## Table of densities of states near the Fermi level for crystals that contain molybdenum

For 12 crystals that contain molybdenum, the densities of states near the Fermi level were calculated with HSE06 using the unnamed plane-wave code, and the results are given below. The crystal structures were relaxed beforehand with PBEsol. The mean atomic mass is taken from the formula rather than from the calculations.

```json
[
  {"crystal": "Nb7Mo", "structure": "I4/mmm", "DOS within 0.2 eV of the Fermi level (states/eV per atom)": 1.021, "mean atomic mass (u)": 93.29},
  {"crystal": "PtIrMo6", "structure": "Pm-3", "DOS within 0.2 eV of the Fermi level (states/eV per atom)": 0.896, "mean atomic mass (u)": 120.38},
  {"crystal": "PtRhMo6", "structure": "Pm-3", "DOS within 0.2 eV of the Fermi level (states/eV per atom)": 0.866, "mean atomic mass (u)": 109.21},
  {"crystal": "CuPtMo6", "structure": "Pm-3", "DOS within 0.2 eV of the Fermi level (states/eV per atom)": 0.585, "mean atomic mass (u)": 104.29},
  {"crystal": "AgPtMo6", "structure": "Pm-3", "DOS within 0.2 eV of the Fermi level (states/eV per atom)": 0.580, "mean atomic mass (u)": 109.83},
  {"crystal": "W2Mo3N5", "structure": "P-6m2", "DOS within 0.2 eV of the Fermi level (states/eV per atom)": 0.460, "mean atomic mass (u)": 72.56},
  {"crystal": "Ta3MoN2", "structure": "P3m1", "DOS within 0.2 eV of the Fermi level (states/eV per atom)": 0.400, "mean atomic mass (u)": 111.14},
  {"crystal": "Zr2Mo3N5", "structure": "P-6m2", "DOS within 0.2 eV of the Fermi level (states/eV per atom)": 0.369, "mean atomic mass (u)": 54.03},
  {"crystal": "TiVMo2N4", "structure": "P3m1", "DOS within 0.2 eV of the Fermi level (states/eV per atom)": 0.353, "mean atomic mass (u)": 43.34},
  {"crystal": "HfNbMo2N4", "structure": "P2/m", "DOS within 0.2 eV of the Fermi level (states/eV per atom)": 0.336, "mean atomic mass (u)": 64.92},
  {"crystal": "TiNbMo2N4", "structure": "P3m1", "DOS within 0.2 eV of the Fermi level (states/eV per atom)": 0.330, "mean atomic mass (u)": 48.59},
  {"crystal": "Nb2Mo3N5", "structure": "P-6m2", "DOS within 0.2 eV of the Fermi level (states/eV per atom)": 0.318, "mean atomic mass (u)": 54.37}
]
```

Nb7Mo has the highest density of states near the Fermi level, 1.021 states/eV per atom, while Nb2Mo3N5 has the lowest, 0.318 states/eV per atom. A higher density of states near the Fermi level is, as a rule, accompanied by a higher mean atomic mass.

The tendency does not hold for Nb7Mo and Ta3MoN2. Although the density of states near the Fermi level of Nb7Mo, 1.021 states/eV per atom, is higher than that of Ta3MoN2, 0.400 states/eV per atom, its mean atomic mass of 93.29 u is lower than the 111.14 u of Ta3MoN2. TiVMo2N4 compared with Nb2Mo3N5 gives a second exception. Its density of states near the Fermi level is higher (0.353 states/eV per atom against 0.318 states/eV per atom), and its mean atomic mass is nevertheless lower (43.34 u against 54.37 u). Splitting the table gives a mean density of states near the Fermi level of 0.367 states/eV per atom for the 7 crystals that contain nitrogen and 0.790 states/eV per atom for all others.